Calculations with PBEsol in VASP gave the elastic constant C44 and density of 6 crystals that contain magnesium, which the table reports.

\begin{tabular}{lrr}
\hline
crystal & C44 (GPa) & density (g/cm³) \\
\hline
MgCd4Se5 (I-4m2) & 22.23 & 5.19 \\
MgPb2Se3 (P-3m1) & 40.69 & 7.27 \\
MgHg4S5 (I-4m2) & 24.14 & 6.59 \\
Mg2Cd2HgS5 (R3m) & 15.03 & 4.38 \\
MgCdAg2 (Heusler) & 58.34 & 8.19 \\
Mg5HgO6 (P-6m2) & 54.67 & 4.67 \\
\hline
\end{tabular}

As a tendency, the crystals with the higher elastic constants C44 also have the higher densities. Mg5HgO6 and MgHg4S5 depart from this tendency. The elastic constant C44 of Mg5HgO6 is higher (54.67 GPa against 24.14 GPa), but its density is lower (4.67 g/cm³ against 6.59 g/cm³).